## Table of maximum shift of a host atom and defect formation energy for point defects in crystals that contain niobium

The maximum shift of a host atom and defect formation energy of 9 point defects in crystals that contain niobium are collected here. Each value is the result of a calculation with PET-OMat-S in UPET.

| crystal | crystal structure | defect | max. shift of a host atom (Å) | defect formation energy (eV) |
|---|---|---|---|---|
| NbTl3Se2S2 | Fmm2 | S vacancy, cell of 31 atoms | 0.34 | 3.25 |
| TaNbC2 | R-3m | C vacancy (next to 6 Nb), cell of 31 atoms | 0.07 | -0.15 |
| Nb2PdSe3S3 | – | Nb vacancy (next to 4 S and 3 Se), sheet, cell of 26 atoms | 1.55 | 5.07 |
| NbCu3S4 | P-43m | Nb vacancy, cell of 31 atoms | 0.18 | 5.71 |
| HfNb2O6 | P4_2/mnm | Nb vacancy, cell of 35 atoms | 0.30 | 1.53 |
| YNbO4 | P2/c | Y interstitial, cell of 25 atoms | 0.27 | 2.14 |
| Nb3C2I | P-3m1 | I-on-Nb antisite (6-fold site), cell of 24 atoms | 0.05 | 10.16 |
| Li2TaNbO6 | Amm2 | Li vacancy, cell of 29 atoms | 0.27 | 4.51 |
| Nb3CN2 | R32 | C-on-N antisite, cell of 24 atoms | 0.01 | 1.98 |

The maximum shift of a host atom ranges from 0.01 Å for the C-on-N antisite in Nb3CN2 to 1.55 Å for the Nb vacancy in Nb2PdSe3S3. The maximum shift of a host atom and the defect formation energy show no clear relation in this table. The 3 crystals that contain sulfur have a mean maximum shift of a host atom of 0.69 Å. For the others, the mean is 0.16 Å.